# A table of distance to the site's neighbours and change in volume per atom for point defects in crystals that contain sodium

For 8 point defects in crystals that contain sodium, the distance to the site's neighbours and change in volume per atom were computed with r2SCAN in VASP 6.6.1, and the results appear in the table.

```
crystal,crystal structure,defect,mean distance to neighbours (Å),change in volume (%)
NaNO2,Imm2,25% C,1.24,1.1
Na2PdC2,P-3m1,"Ir-doped, cell of 30 atoms",1.96,0.7
NaNO3,R-3c,"Li-doped, cell of 40 atoms",2.19,-2.8
NaIO4,I4_1/a,"Ca-doped, cell of 24 atoms",2.48,-0.2
KNaAl2Ge2,P4mm,25% Si,2.56,-0.5
NaZn4As3,R-3m,6.25% Li,2.60,-0.7
NaCrSe2,R-3m,25% Mg,2.67,1.6
BaNa2S2,P-3m1,"Se-doped, cell of 30 atoms",3.05,0.9
```

The largest distance to the site's neighbours belonged to Se-doped BaNa2S2 (3.05 Å), the smallest to NaNO2 with 25% C (1.24 Å). There was no obvious pattern connecting the distance to the site's neighbours to the change in volume per atom in this set. The 3 crystals that contain oxygen had a mean distance to the site's neighbours of 1.97 Å, the rest one of 2.57 Å.